**Elastic constant C13, formation energy, elastic constant C33 and elastic constant C12 of crystals of space group P3m1 that contain carbon**

We consider 14 crystals of space group P3m1 that contain carbon. Their elastic constant C13, formation energy, elastic constant C33 and elastic constant C12 were calculated at the PET-OMAD-S level with UPET and are listed in the table.

| crystal | C13 (GPa) | formation energy (eV/atom) | C33 (GPa) | C12 (GPa) |
|---|---|---|---|---|
| SnPb2C | 33.9 | 0.8002 | 81.3 | 30 |
| Ge7C | 39.9 | 0.3192 | 166.8 | 49 |
| GeSn2C | 51.8 | 0.6273 | 150.2 | 50 |
| Sc2CS | 66.2 | -0.8607 | 121.7 | 69 |
| Si4Ge2SnC3 | 69.8 | 0.3369 | 273.7 | 73 |
| Ge5C3 | 21.2 | 0.4699 | 92.7 | 77 |
| Si3SnPbC3 | 16.2 | 0.4085 | 110.3 | 79 |
| Si7SnC8 | 59.5 | -0.0662 | 493.3 | 108 |
| Ge5C7 | 8.7 | 0.7308 | 150.7 | 108 |
| Ta2NbSi3C6 | 135.8 | 0.0405 | 360.6 | 113 |
| VSi3C4 | 98.3 | -0.1345 | 456.1 | 116 |
| Ti3Al2W3C4 | 133.3 | -0.5514 | 334.4 | 117 |
| TaNb4CN4 | 157.3 | -1.1596 | 672.3 | 168 |
| TaV5CN5 | 214.2 | -1.0823 | 459.6 | 178 |

Of all entries, SnPb2C shows the highest formation energy and TaNb4CN4 the lowest, at 0.8002 eV/atom and -1.1596 eV/atom respectively. Crystals with a higher formation energy tend to have a lower elastic constant C13, although the trend is not strict. Ta2NbSi3C6 runs against this trend. Its formation energy is higher than that of Sc2CS (0.0405 eV/atom against -0.8607 eV/atom), yet its elastic constant C13 is higher (135.8 GPa against 66.2 GPa). Taking only the 3 crystals that contain tantalum, the mean formation energy comes to -0.7338 eV/atom. Over all other entries it is 0.1891 eV/atom.